Computed minimum direct gaps for crystals that contain molybdenum

Calculation setup: LDA, code SIESTA. The table gives minimum direct gaps for 9 crystals that contain molybdenum. All calculations use structures relaxed previously with r2SCAN+rVV10. Mean atomic mass comes from the formula alone, not from the calculations.

| crystal | mean atomic mass (u) | minimum direct gap (eV) |
|---|---|---|
| WMoTe4 (Cm) | 131.70 | 1.053 |
| WMoTe4 (P-6m2) | 131.70 | 0.895 |
| WMo3Te8 (Imm2) | 124.37 | 0.939 |
| Mo2TeSe3 (P3m1) | 92.74 | 0.968 |
| MoSe2 (P6_3/mmc) | 84.63 | 1.395 |
| Hg2MoO4 (C2/c) | 80.16 | 1.760 |
| Mo4TeS7 (R3m) | 61.32 | 1.511 |
| WMo3S8 (Imm2) | 60.68 | 1.528 |
| MoS3 (Pnma) | 48.03 | 1.064 |

In most cases, the crystal with the larger minimum direct gap has the lower mean atomic mass. Compare Hg2MoO4 with MoS3: minimum direct gap 1.760 eV against 1.064 eV, so Hg2MoO4 has the larger minimum direct gap. Its mean atomic mass, 80.16 u, is still higher than the 48.03 u of MoS3. 5 of the crystals contain tellurium. Their mean minimum direct gap is 1.073 eV, compared with 1.437 eV for the rest.